Crystals of four elements compared by band gap and effective hole mass

For 9 crystals of four elements, the band gap and effective hole mass were calculated with PBE+D3 in VASP. The results are listed in the table below. The structures were not relaxed with the method used here but were obtained earlier with PBEsol. Unlike the calculated properties, the mean atomic mass requires nothing beyond the formula.

| crystal | structure | band gap (eV) | mean atomic mass (u) | hole mass (mₑ) |
|---|---|---|---|---|
| MgZnHgTe3 | P3m1 | 0.4 | 112.18 | 0.128 |
| AlIn4As3P2 | I-4m2 | 0.5 | 77.30 | 0.090 |
| Li2CdSiO4 | C2/m | 2.4 | 27.30 | 1.305 |
| ZnCdSe2O6 | P2_1/c | 3.4 | 43.17 | 2.401 |
| AlGaInN3 | P2_1 | 1.7 | 42.26 | 0.467 |
| Zn3CdSe4O12 | P-1 | 3.5 | 40.82 | 2.622 |
| ZnBe6CdO8 | Imm2 | 2.9 | 22.49 | 1.354 |
| Si2GeSnO8 | C2 | 3.5 | 31.29 | 3.443 |
| Zn2CdHgS4 | Cm | 0.9 | 71.50 | 0.337 |

As a rule, a larger effective hole mass goes with a larger band gap, though not in every case. The tendency does not hold for MgZnHgTe3 and AlIn4As3P2. The effective hole mass of MgZnHgTe3, 0.128 mₑ, is larger than that of AlIn4As3P2, 0.090 mₑ, but its band gap, 0.4 eV, is smaller than the 0.5 eV of AlIn4As3P2. Of the crystals in the table, 5 contain oxygen. Their mean effective hole mass is 2.225 mₑ, against 0.256 mₑ for the remaining crystals. The effective hole mass ranges from 0.090 mₑ for AlIn4As3P2 to 3.443 mₑ for Si2GeSnO8.